Calculated values of the Poisson's ratio, volume per atom, transverse speed of sound and longitudinal speed of sound are reported for 7 crystals of space group P6_3/mmc. The unnamed code was used throughout, with PBE as the method.

```
crystal  Poisson's ratio  volume per atom (Å³)  transverse speed of sound (km/s)  longitudinal speed of sound (km/s)
AlW3C2              0.32                 12.60                               2.8                               5.312
GaN                 0.26                 11.69                               3.7                               6.414
AlCuO2              0.29                 10.25                               4.0                               7.434
Li2S                0.32                 14.21                               3.0                               5.876
GaInO3              0.31                 11.97                               3.4                               6.422
InCuO2              0.36                 14.23                               2.4                               5.236
GaCuO2              0.33                 11.37                               3.1                               6.150
```

Among the crystals considered, InCuO2 has the highest Poisson's ratio, at 0.36, while the lowest Poisson's ratio, 0.26, is obtained for GaN. A tendency for the transverse speed of sound to be lower in crystals whose Poisson's ratio is higher can be seen in the table. An exception is found for GaCuO2 and AlW3C2. The Poisson's ratio of GaCuO2 is higher (0.33 against 0.32), yet its transverse speed of sound is higher (3.1 km/s against 2.8 km/s). Down the group, the Poisson's ratio increases monotonically: AlCuO2 0.29, GaCuO2 0.33, InCuO2 0.36. Measured volumes are, as a rule, slightly smaller than those calculated with PBE. The calculated densities are accordingly somewhat too low.